Below you'll find the surface energy and mean nearest-neighbour distance of 15 films that contain antimony. Everything was calculated in MACE 0.3.16 at the MACE-MPA-0 level.

```
crystal,crystal structure,film,surface energy (J/m²),mean nearest-neighbour distance (Å)
In5Sb3AsP(11-20),R3m,8.9 Å,0.38,2.6960
AlGaInSb3(11-20),P3m1,6.7 Å,0.42,2.6894
Ga3InSb2AsP(010),Cm,6.3 Å,0.45,2.4778
InSb(100),I-4m2,8.7 Å,0.29,3.0102
GaSb(110),zinc blende,8.6 Å,0.42,2.6573
Ga3SbAs2(010),Imm2,12.4 Å,0.56,2.5100
InAlSb2(11-20),P3m1,6.7 Å,0.37,2.7106
Ge2Sb2Te5(010),Cm,6.0 Å,0.08,2.7895
TiGaSb(100),Fdd2,5.3 Å,0.61,2.6763
Ga5SbP4(100),Imm2,6.0 Å,0.63,2.3706
Y2Ni2BiSb(11-20),R3m,4.5 Å,1.06,2.6381
Ba2BiSb2(001),Immm,5.0 Å,0.54,3.3313
TiMnSbAs(11-20),P3m1,5.6 Å,1.18,2.5206
KCdSb(100),P4/nmm,4.8 Å,0.35,3.1009
Ga2Ni3Sb2(001),C2/m,15.4 Å,0.65,2.4414
```

Crystals with a higher surface energy mostly have a smaller mean nearest-neighbour distance. Ba2BiSb2(001) and In5Sb3AsP(11-20) don't follow the trend. The surface energy of Ba2BiSb2(001) is 0.54 J/m², that of In5Sb3AsP(11-20) 0.38 J/m², yet Ba2BiSb2(001) has the larger mean nearest-neighbour distance: 3.3313 Å against 2.6960 Å. The largest mean nearest-neighbour distance in the table belongs to Ba2BiSb2(001), at 3.3313 Å, and the smallest to Ga5SbP4(100), at 2.3706 Å.